For 11 crystals of two elements we calculated density and volume per atom with PBE, using VASP, and collected the results in the table. Unlike the other columns, the mean atomic mass comes from the formula and was not calculated.

| crystal | density (g/cm³) | mean atomic mass (u) | volume per atom (Å³) |
|---|---|---|---|
| Na4Au (P-6m2) | 2.45 | 57.79 | 39.2 |
| W2Mo (P6/mmm) | 15.56 | 154.54 | 16.5 |
| TmI4 (P6mm) | 4.81 | 135.31 | 46.7 |
| Ta2Al3 (P6/mmm) | 5.90 | 88.57 | 24.9 |
| PdSb3 (Cu3Au type) | 8.15 | 117.93 | 24.0 |
| HfPb2 (cubic Laves) | 11.47 | 197.63 | 28.6 |
| KC (zinc blende) | 1.21 | 25.55 | 35.0 |
| AlGa (rock salt) | 4.13 | 48.35 | 19.4 |
| Ga3I (Cu3Au type) | 5.21 | 84.02 | 26.8 |
| TaAl4 (Im-3m) | 4.23 | 57.78 | 22.7 |
| MoH3 (P6mm) | 5.38 | 24.74 | 7.6 |

In most pairs, the crystal with the higher mean atomic mass also has the higher density. Na4Au and MoH3 go against this. The mean atomic mass is 57.79 u for Na4Au and 24.74 u for MoH3, while the density is 2.45 g/cm³ for Na4Au and 5.38 g/cm³ for MoH3, so Na4Au has the lower density despite its higher mean atomic mass. Na4Au has heavier atoms than MoH3, yet it is less dense. Each atom takes up 39.2 Å³, against 7.6 Å³ for MoH3, and that accounts for the difference. W2Mo tops the table in density with 15.56 g/cm³, while KC comes last with 1.21 g/cm³.